Here we have calculated the Fermi velocity and density of states near the Fermi level for 8 crystals that contain silver, using r2SCAN+rVV10 as the method and VASP 6.6.1 as the program, and collected the results in a table. For these calculations we started from crystal structures that had been relaxed with r2SCAN.

| crystal | mean Fermi velocity (×10⁵ m/s) | DOS within 0.2 eV of the Fermi level (states/eV per atom) |
|---|---|---|
| InAgBi (Imm2) | 9.883 | 0.41 |
| ZnAgRe2 (P4/mmm) | 5.478 | 0.72 |
| CdAg (CsCl type) | 15.624 | 0.25 |
| InCu2Ag (F-43m) | 13.365 | 0.26 |
| TaAg (P4/nmm) | 4.424 | 0.78 |
| AlCu2Ag (F-43m) | 12.904 | 0.25 |
| AgAu2Sn (P-6m2) | 7.994 | 0.49 |
| Cu2AgSn (F-43m) | 12.614 | 0.21 |

- If we sort the table by density of states near the Fermi level, TaAg comes out on top with 0.78 states/eV per atom, and Cu2AgSn sits at the bottom with 0.21 states/eV per atom.
- As a rule of thumb for this table, a higher density of states near the Fermi level mostly comes with a lower Fermi velocity, even if not every pair of crystals follows it.
- The comparison of InCu2Ag with Cu2AgSn goes against the trend. Although InCu2Ag has the higher density of states near the Fermi level of the two, 0.26 states/eV per atom rather than 0.21 states/eV per atom, its Fermi velocity is higher: 13.365 ×10⁵ m/s against 12.614 ×10⁵ m/s.
- Among the crystals listed, 3 contain copper. Their density of states near the Fermi level averages 0.24 states/eV per atom, compared with 0.53 states/eV per atom for the others.